# Calculated work function and density of states near the Fermi level for films that contain gold

Here are 16 films that contain gold with their work function and density of states near the Fermi level, calculated with LDA using VASP. Before these calculations, I relaxed the structures with PBE.

| crystal | crystal structure | film | work function (eV) | DOS within 0.2 eV of the Fermi level (states/eV per atom) |
|---|---|---|---|---|
| Y3AgAu(100) | – | 8 Å, Au at the surface | 3.60 | 1.33 |
| LuAuSn(110) | – | 7 Å, Au at the surface | 4.48 | 0.98 |
| Mg2ScAu(0001) | – | 8 Å, Sc at the surface | 2.68 | 0.69 |
| Lu3AuHg2Sn3(110) | – | 7 Å, Hg at the surface | 4.54 | 0.59 |
| InCuAuSb(11-20) | P3m1 | 8.6 Å | 4.77 | 0.55 |
| AuSn4(001) | Ccce | 10.0 Å | 4.54 | 0.46 |
| CuAuSn(001) | I4/mmm | 19.4 Å | 4.82 | 0.44 |
| Mg3Au(0001) | – | 8 Å, Mg at the surface | 3.51 | 0.43 |
| CoAuSi4(11-20) | R-3m | 7.8 Å | 5.11 | 0.42 |
| Mg2Cu3Au(001) | – | 13 Å, Mg at the surface | 3.77 | 0.35 |
| Na3Au2Hg(001) | – | 8 Å, Au at the surface | 3.45 | 0.35 |
| CuAuSb(100) | – | 8 Å, Au at the surface | 4.75 | 0.32 |
| Mg2AlAu(0001) | – | 8 Å, Al at the surface | 4.32 | 0.31 |
| Cu5Au(001) | – | 13 Å, Cu at the surface | 5.10 | 0.30 |
| Na2Au3(100) | Immm | 9.5 Å | 4.23 | 0.19 |
| KNaAu2(110) | P4/mmm | 8.0 Å | 3.59 | 0.14 |

Looking at work function, CoAuSi4(11-20) comes out highest at 5.11 eV and Mg2ScAu(0001) lowest at 2.68 eV. I can't see any clear relation between the work function and the density of states near the Fermi level in this table. Averaged over the 4 crystals that contain magnesium, the work function comes to 3.57 eV. For the rest it is 4.42 eV. Y3AgAu(100) and KNaAu2(110) have nearly the same work function (3.60 eV and 3.59 eV), but clearly different values of the density of states near the Fermi level: 1.33 states/eV per atom against 0.14 states/eV per atom.